For 7 crystals of three elements, the elastic constant C12, Poisson's ratio and elastic constant C11 given below were obtained from PET-OMat-S calculations performed in UPET 0.3.1. Unlike the other quantities, the mean atomic mass is obtained from the formula rather than from the calculations.

| crystal | C12 (GPa) | Poisson's ratio | mean atomic mass (u) | C11 (GPa) |
|---|---|---|---|---|
| Ni2AuPd (I-4m2) | 177 | 0.4107 | 105 | 183.7 |
| Co3PtSi4 (R3) | 154 | 0.3374 | 61 | 307.5 |
| Rh4PbAs (R-3m) | 140 | 0.4157 | 116 | 172.9 |
| Ti2AlCo (P4/mmm) | 73 | 0.3563 | 45 | 178.5 |
| InAgSe2 (R-3m) | 44 | 0.3726 | 95 | 97.3 |
| ZnSiSb2 (I-42d) | 35 | 0.2415 | 84 | 78.1 |
| ScTlS2 (R-3m) | 28 | 0.2645 | 78 | 91.2 |

With 177 GPa, Ni2AuPd shows the highest elastic constant C12 of the crystals listed, whereas ScTlS2 shows the lowest elastic constant C12, 28 GPa. Across the table, elastic constant C12 and elastic constant C11 tend to increase together: crystals with a higher elastic constant C12 mostly have a higher elastic constant C11. The tendency does not hold for Ni2AuPd relative to Co3PtSi4: with 177 GPa against 154 GPa, Ni2AuPd has the higher elastic constant C12, but its elastic constant C11 of 183.7 GPa is lower than that of Co3PtSi4, 307.5 GPa.